Listed below are 14 films that contain selenium with their surface energy and mean nearest-neighbour distance. The values were calculated in MACE at the MACE-MPA-0+D3(BJ) level.

```
crystal          crystal structure    film  surface energy (J/m²)  mean nearest-neighbour distance (Å)
InSe(001)                     Pnnm   4.1 Å                  0.266                                 2.68
CdHgTeSe(11-20)                R3m   4.6 Å                  0.283                                 2.67
HgCdSe2(11-20)                P3m1   6.6 Å                  0.359                                 2.63
Cd3Se2S(110)                Cmc2_1   4.2 Å                  0.387                                 2.55
InCdAgSe3(010)                  Cm  10.7 Å                  0.448                                 2.59
ZnSe(110)              zinc blende   4.0 Å                  0.472                                 2.39
CdPbSeS(11-20)                 R3m   8.2 Å                  0.487                                 2.65
BaPSe3(010)                 P2_1/c   4.1 Å                  0.526                                 2.43
InCuSeS(010)                    Cc   4.1 Å                  0.539                                 2.34
ZnSe2(110)                    Pa-3   8.8 Å                  0.563                                 2.44
Bi2SeO2(101)                I4/mmm   3.7 Å                  0.622                                 2.32
Be4CdSe5(100)                I-4m2   5.6 Å                  0.644                                 2.24
Mg2CdSeS2(100)              Cmc2_1   6.2 Å                  0.719                                 2.43
PtSnSe(001)                  P2_13   9.5 Å                  1.041                                 2.57
```

Crystals with a higher surface energy mostly had a smaller mean nearest-neighbour distance. The tendency did not hold for PtSnSe(001) and ZnSe(110). PtSnSe(001) had a surface energy of 1.041 J/m² and a mean nearest-neighbour distance of 2.57 Å, while ZnSe(110) had 0.472 J/m² and 2.39 Å, so the higher surface energy came with the larger mean nearest-neighbour distance.

In the comparison of CdPbSeS(11-20) with Cd3Se2S(110), the tendency was broken as well. The surface energy of CdPbSeS(11-20) was higher than that of Cd3Se2S(110) (0.487 J/m² against 0.387 J/m²), but its mean nearest-neighbour distance was larger (2.65 Å against 2.55 Å). The mean nearest-neighbour distance ranged from 2.24 Å for Be4CdSe5(100) to 2.68 Å for InSe(001).